Transverse speed of sound and Young's modulus in crystals of space group Imm2, calculated values

Below are 9 crystals of space group Imm2. The columns give their transverse speed of sound and Young's modulus. These values come from EAM calculations in LAMMPS.

```
crystal   transverse speed of sound (km/s)  Young's modulus (GPa)
FeNi2Pt2                              1.78                 132.18
TiAg3                                 1.93                  90.05
CoNiPt                                1.98                 155.94
FeCoPd                                2.28                 137.56
Fe2CoNi2                              2.49                 141.43
CoNiCu2                               2.68                 163.72
AlW2Mo                                2.71                 243.30
CoNi2Cu4                              2.72                 171.16
AlWMo2                                2.87                 223.40
```

Of all crystals here, AlWMo2 has the highest transverse speed of sound. Its value is 2.87 km/s. The lowest transverse speed of sound is that of FeNi2Pt2, at 1.78 km/s. Crystals with a higher Young's modulus mostly have a higher transverse speed of sound as well. This is a tendency, not a strict rule. An exception: FeNi2Pt2 has a Young's modulus of 132.18 GPa, above the 90.05 GPa of TiAg3. Its transverse speed of sound, 1.78 km/s, is lower than the 1.93 km/s of TiAg3.